Below we give the band gaps for 8 crystals that contain indium, as calculated with PBEsol in CP2K. We relax all crystal structures with r2SCAN before these calculations. The mean atomic mass does not come from the calculations but follows directly from the formula.

| crystal | mean atomic mass (u) | band gap (eV) |
|---|---|---|
| Al3In3WO12 (R3) | 42.2 | 2.71 |
| Al3InAsP3 (Cm) | 45.5 | 1.43 |
| LaMgInO4 (I4mm) | 48.9 | 1.40 |
| In4Te5O (Cm) | 111.3 | 0.56 |
| In6Pd (P4/mmm) | 113.6 | 0.00 |
| InRu2Pb3 (Fmmm) | 156.4 | 0.00 |
| In6Ni (P4/mmm) | 106.8 | 0.00 |
| GaIn5N6 (Amm2) | 60.7 | 0.00 |

We split the table into the 3 crystals that contain oxygen and the others. Their mean band gap is 1.56 eV and 0.29 eV, respectively. The mean atomic mass and the band gap run in opposite directions: where the mean atomic mass is higher, the band gap is usually smaller. One exception is In4Te5O: its mean atomic mass is higher than that of GaIn5N6 (111.3 u against 60.7 u), yet its band gap is larger (0.56 eV against 0.00 eV).

PBEsol usually underestimates band gaps relative to measurement.